For 11 crystals that contain barium, the band gaps were calculated in VASP at the r2SCAN level and are listed in the table. Before these calculations, all structures had been relaxed with LDA. The column for mean atomic mass is taken from the formula of each crystal rather than calculated.

<table>
<tr><th>crystal</th><th>structure</th><th>band gap (eV)</th><th>mean atomic mass (u)</th></tr>
<tr><td>BaCaHf2O6</td><td>P4/mmm</td><td>4.254</td><td>63.0</td></tr>
<tr><td>BaCaZr2O6</td><td>P4/mmm</td><td>3.885</td><td>45.6</td></tr>
<tr><td>Ba2HfTiO6</td><td>P4/mmm</td><td>2.847</td><td>59.7</td></tr>
<tr><td>Ba2ZrTiO6</td><td>P4/mmm</td><td>2.327</td><td>51.0</td></tr>
<tr><td>BaCaTi2O6</td><td>P4/mmm</td><td>2.310</td><td>36.9</td></tr>
<tr><td>BaSrTi2O6</td><td>Fm-3m</td><td>2.291</td><td>41.7</td></tr>
<tr><td>Ba2TaSnO6</td><td>P4/mmm</td><td>0.000</td><td>67.0</td></tr>
<tr><td>BaSn3</td><td>P6_3/mmc</td><td>0.000</td><td>123.4</td></tr>
<tr><td>BaGe3</td><td>P6_3/mmc</td><td>0.000</td><td>88.8</td></tr>
<tr><td>Ba2IrO4</td><td>I4/mmm</td><td>0.000</td><td>75.8</td></tr>
<tr><td>BaGd</td><td>CsCl type</td><td>0.000</td><td>147.3</td></tr>
</table>

The band gap and the mean atomic mass tend to move in opposite directions: where the band gap is larger, the mean atomic mass is usually lower. BaCaHf2O6 goes against this tendency. Its band gap is larger than that of BaCaTi2O6 (4.254 eV against 2.310 eV), yet its mean atomic mass is higher (63.0 u against 36.9 u). The band gap increases step by step down the group: BaCaTi2O6 2.310 eV, BaCaZr2O6 3.885 eV, BaCaHf2O6 4.254 eV. Crystals that contain calcium (3 of them) average 3.483 eV in band gap, compared with 0.933 eV for the remaining entries. Calculations of this kind do not show whether all of these crystals can be made. Some exist only on paper.